### Tabulated band gap, volume per atom and density of crystals that contain arsenic

Listed below are 15 crystals that contain arsenic together with their band gap, volume per atom and density, as calculated with LDA using CP2K. Unlike the other columns, the mean atomic mass is obtained from the formula rather than from the calculations.

| crystal | structure | mean atomic mass (u) | band gap (eV) | volume per atom (Å³) | density (g/cm³) |
|---|---|---|---|---|---|
| B12AsP | R3m | 17 | 2.6 | 8.70 | 3.2 |
| Al3GaAs3P | R3m | 51 | 1.2 | 21.70 | 3.9 |
| Al2GaAs2P | Imm2 | 51 | 1.4 | 21.45 | 3.9 |
| Sc2AlGaAs4 | Amm2 | 61 | 0.4 | 24.68 | 4.1 |
| GaInAsP | Cm | 73 | 0.3 | 23.54 | 5.1 |
| Ga2InSbAsP | Cm | 80 | 0.2 | 24.77 | 5.4 |
| CaZn2As2 | P-3m1 | 64 | 0.5 | 19.75 | 5.4 |
| GaB3As4 | P-43m | 50 | 0.5 | 15.33 | 5.4 |
| Al2In2AsN3 | Cm | 50 | 0.0 | 14.95 | 5.6 |
| RbZn4As3 | P4/mmm | 71 | 0.0 | 21.00 | 5.7 |
| Ga2InSbAs2 | Imm2 | 88 | 0.0 | 25.72 | 5.7 |
| Ga6Sb5As | Cm | 92 | 0.0 | 26.84 | 5.7 |
| LaY3As4 | Pm-3m | 88 | 0.0 | 24.38 | 6.0 |
| La3YAs4 | Pm-3m | 101 | 0.0 | 26.87 | 6.2 |
| CrAs | NiAs type | 63 | 0.0 | 14.89 | 7.1 |

The volume per atom and the mean atomic mass tend to rise together: where the volume per atom is larger, the mean atomic mass is mostly higher too. The trend does not hold for Al3GaAs3P and CaZn2As2. Although the volume per atom of Al3GaAs3P is larger, at 21.70 Å³ compared with 19.75 Å³, its mean atomic mass is lower: 51 u against 64 u. Among these crystals, La3YAs4 has the largest volume per atom, at 26.87 Å³, and B12AsP the smallest, at 8.70 Å³.